Mean nearest-neighbour distance, Young's modulus and Poisson's ratio in crystals of four elements

This table gives calculated mean nearest-neighbour distance, Young's modulus and Poisson's ratio of 10 crystals of four elements. The calculations were done with PET-OMAD-S in UPET.

| crystal | mean nearest-neighbour distance (Å) | Young's modulus (GPa) | Poisson's ratio |
|---|---|---|---|
| Zr2Hf2Ti3N7 (R3m) | 2.1815 | 364.94 | 0.26 |
| YSc3AlN5 (Cm) | 2.1630 | 318.72 | 0.22 |
| Ti4AlGaC2 (P-3m1) | 2.2776 | 240.62 | 0.20 |
| Al3Ga2BP6 (P3m1) | 2.2585 | 113.62 | 0.28 |
| Pb6TeSe2S3 (C2/m) | 2.9705 | 54.74 | 0.31 |
| Si3GeSnPb3 (Cm) | 2.5479 | 50.20 | 0.32 |
| Na2InAgP2 (P-4m2) | 2.7595 | 48.00 | 0.31 |
| GeSn2Te3Se (Cm) | 2.8179 | 45.89 | 0.29 |
| BeCd4Te3Se2 (Cm) | 2.5512 | 45.25 | 0.34 |
| Mg2AlAgTe4 (I-42m) | 2.6853 | 38.88 | 0.34 |

The highest Young's modulus belongs to Zr2Hf2Ti3N7 with 364.94 GPa, the lowest Young's modulus to Mg2AlAgTe4 with 38.88 GPa. Crystals with higher Young's moduli mostly have lower Poisson's ratios. The trend does not always hold. Zr2Hf2Ti3N7 has a higher Young's modulus than Ti4AlGaC2 (364.94 GPa against 240.62 GPa), yet its Poisson's ratio is higher: 0.26 compared with 0.20. The tendency likewise fails for Si3GeSnPb3 and GeSn2Te3Se. With 50.20 GPa against 45.89 GPa, Si3GeSnPb3 has the higher Young's modulus, while its Poisson's ratio (0.32) is higher than that of GeSn2Te3Se (0.29). Splitting the table by whether the crystals contain tellurium gives a mean Young's modulus of 46.19 GPa for those 4 and 189.35 GPa for the others.